Crystals that contain phosphorus: density and mean nearest-neighbour distance

Using VASP 6.6.1 and the HSE06+D3 method, we computed the density and mean nearest-neighbour distance for 11 crystals that contain phosphorus, and the table gathers them in one place. Unlike the other columns, the mean atomic mass requires no calculation of the crystal. The formula alone fixes it.

```
crystal      structure  density (g/cm³)  mean atomic mass (u)  mean nearest-neighbour distance (Å)
PTeH2C8F3          P-1             2.51                 20.91                               1.3605
P2H2C9S2Cl2        P-1             1.87                 18.06                               1.4364
PNF2            Cmc2_1             2.46                 20.74                               1.5407
TiP2O6F2         P-3m1             2.85                 22.16                               1.5459
AsPN2F4             Cm             2.96                 26.24                               1.6038
P4SeS5              P1             2.46                 36.32                               2.1267
P8Se11S             P1             3.62                 57.43                               2.2465
P2Se3           P2_1/c             3.72                 59.77                               2.2693
Mg2AsPSe6           R3             4.21                 62.83                               2.3390
P2Te2S            R-3m             5.14                 69.84                               2.6147
P2Te2Se           R-3m             5.57                 79.22                               2.6740
```

Of all the crystals in the table, P2Te2Se has the highest density, at 5.57 g/cm³, and P2H2C9S2Cl2 has the lowest, at 1.87 g/cm³. As a rule of thumb, the mean atomic mass follows the density here. A crystal whose density is higher mostly has a mean atomic mass that is higher.

The tendency does not hold everywhere. Compared with P4SeS5, TiP2O6F2 has a higher density (2.85 g/cm³ against 2.46 g/cm³) but a lower mean atomic mass (22.16 u against 36.32 u). Heavier atoms would normally point to a higher density, but P4SeS5 is less dense than TiP2O6F2 all the same. Its atoms simply take up more space, 24.51 Å³ each rather than 12.91 Å³. The 3 crystals that contain tellurium have a mean density of 4.41 g/cm³, while the rest average 3.02 g/cm³.